Below are the Poisson's ratio, density and transverse speed of sound of 14 crystals that contain nitrogen. They were calculated, not measured. The method was SevenNet-0, and the program was SevenNet.

| crystal | structure | Poisson's ratio | density (g/cm³) | transverse speed of sound (km/s) |
|---|---|---|---|---|
| WN | NiAs type | 0.3527 | 15.940 | 2.875 |
| ZrHf2TiN4 | R3m | 0.3331 | 10.126 | 3.175 |
| HfTi6N7 | C2/m | 0.3014 | 6.726 | 4.391 |
| Nb8C7N | P-3m1 | 0.3595 | 7.683 | 3.439 |
| TiCrN2 | P4/mmm | 0.3733 | 5.687 | 3.942 |
| Y3In2N5 | Immm | 0.2867 | 6.637 | 3.445 |
| ScAlInN3 | P3m1 | 0.3255 | 5.713 | 3.495 |
| HfCd2SiN4 | Pc | 0.3334 | 7.188 | 2.613 |
| ZrVCN | R3m | 0.3831 | 6.487 | 3.056 |
| Al5SbP2N2 | R3m | 0.3559 | 3.314 | 2.722 |
| HfWN2 | P-3m1 | 0.3779 | 15.200 | 2.679 |
| Hf3C2N | Immm | 0.2706 | 12.935 | 3.242 |
| ZrTiCrN3 | Imm2 | 0.3406 | 6.193 | 3.892 |
| GaIn5As2N4 | P31m | 0.3664 | 6.184 | 1.954 |

The densities and the transverse speeds of sound of these crystals appear unrelated.